## Crystals that contain zinc: volume per atom and maximum zone-centre phonon frequency without LO shift

Scope: 10 crystals that contain zinc. Quantities: volume per atom and maximum zone-centre phonon frequency without LO shift. All were calculated with rigid-ion Morse in LAMMPS.

```
crystal      structure  volume per atom (Å³)  max. phonon at Γ, no LO shift (cm⁻¹)
ZnGe3O7             C2                11.264                                 962.2
Zn2SiO4           Cmmm                10.023                                 871.9
MgZr2ZnO6           Cm                11.081                                 817.3
Mg4Zn3O7          R-3m                 9.320                                 721.7
Ca2ZnO3          P-6m2                15.192                                 696.7
CaZnO2            Cmmm                15.447                                 673.5
MgZn3O4           Pmm2                11.768                                 635.0
MgZn5O6             C2                11.731                                 630.5
Mg4ZnO5           I4/m                 9.432                                 609.2
ZnO        zinc blende                11.656                                 472.2
```

Knowing the maximum zone-centre phonon frequency without LO shift of a crystal in this table does not help predict its volume per atom. The maximum zone-centre phonon frequency without LO shift of ZnGe3O7 is the highest in the set (962.2 cm⁻¹). The maximum zone-centre phonon frequency without LO shift of ZnO is the lowest (472.2 cm⁻¹).